For 8 crystals of four elements, the volume per atom and band gap given in the table were obtained from optB88-vdW calculations performed with CP2K.

\begin{tabular}{lrrr}
\hline
crystal & structure & volume per atom (Å³) & band gap (eV) \\
\hline
Al3GaSb3P & R3m & 27.65 & 0.35 \\
AlInAsP & R3m & 25.04 & 0.48 \\
AlB3Sb2N2 & Pmm2 & 15.63 & 0.00 \\
Cs2InAgCl6 & Fm-3m & 29.40 & 0.93 \\
ZnSnSeS & P-6m2 & 30.56 & 0.69 \\
Zr3NbSi2Ge2 & Pm & 18.00 & 0.00 \\
TiWTe2S2 & P-6m2 & 22.74 & 0.00 \\
InAgNF & P3m1 & 18.59 & 0.00 \\
\hline
\end{tabular}

Across the table, the band gap generally follows the volume per atom: where the volume per atom is larger, the band gap is usually larger too. For Al3GaSb3P and AlInAsP the tendency does not hold. With 27.65 Å³, the volume per atom of Al3GaSb3P is larger than the 25.04 Å³ of AlInAsP, yet its band gap, 0.35 eV, is smaller than 0.48 eV.

Some of these crystals exist only on paper, and calculations of this kind cannot show whether all of them can be made.